# Films that contain oxygen: ionisation energy, electron affinity and minimum direct gap

The table below has 7 films that contain oxygen in it. The columns are ionisation energy, electron affinity and minimum direct gap. None of it is measured. It all comes from PBE+D3 runs in VASP. The structures weren't relaxed with the same method. That was done beforehand with PBE.

| crystal | crystal structure | film | ionisation energy (eV) | electron affinity (eV) | minimum direct gap (eV) |
|---|---|---|---|---|---|
| GeSnO4(010) | Cmmm | 13.3 Å | 7.42 | 6.6 | 0.87 |
| Ga2O3(11-20) | R-3 | 10.2 Å | 7.64 | 5.7 | 2.05 |
| ZnO(10-10) | wurtzite | 14.2 Å | 5.82 | 5.0 | 0.83 |
| SiGeN2O(010) | Cm | 7.5 Å | 6.44 | 4.9 | 1.59 |
| Mg2SnO4(100) | Pbam | 7.8 Å | 6.53 | 4.9 | 1.83 |
| SiO2(100) | P4_12_12 | 5.1 Å | 8.55 | 3.0 | 5.61 |
| LaAgO2(11-20) | R-3m | 7.7 Å | 4.32 | 1.8 | 2.75 |

The minimum direct gap and the electron affinity mostly pull in opposite directions. The crystals with the larger minimum direct gap tend to have the smaller electron affinity. Here's an exception. The minimum direct gap of Ga2O3(11-20), 2.05 eV, is larger than the 1.59 eV of SiGeN2O(010). Even so, the electron affinity of Ga2O3(11-20) is larger: 5.7 eV, where SiGeN2O(010) has 4.9 eV. Which crystal has the largest minimum direct gap? That's SiO2(100), at 5.61 eV. The smallest belongs to ZnO(10-10), at 0.83 eV.